Calculated values of volume per atom and Poisson's ratio for crystals that contain nitrogen

This table collects calculated values of volume per atom and Poisson's ratio for 11 crystals that contain nitrogen. The calculations used PBEsol as implemented in the unnamed plane-wave code.

```
crystal    structure  volume per atom (Å³)  Poisson's ratio
Zr3CN2         P-3m1                 12.12             0.23
Sc2ZrN3        P-3m1                 11.35             0.20
Sc4AlInN6       Cmmm                 11.00             0.21
Si3Sn3N8        Imm2                 10.71             0.26
Nb2WCN2         Amm2                 10.56             0.22
TiNb2CN2        Amm2                 10.52             0.26
TaNbN2          Amm2                 10.44             0.24
TaNb5N6        P-62m                 10.44             0.24
TaMoN2         P-6m2                 10.28             0.27
Nb2VCN2         Amm2                 10.10             0.24
WMoN2          P-6m2                 10.00             0.30
```

Where the Poisson's ratio is higher, the volume per atom is usually smaller. The tendency does not hold for Si3Sn3N8 and TaNbN2. Although the Poisson's ratio is higher for Si3Sn3N8, at 0.26 compared with 0.24, its volume per atom of 10.71 Å³ is larger than the 10.44 Å³ of TaNbN2.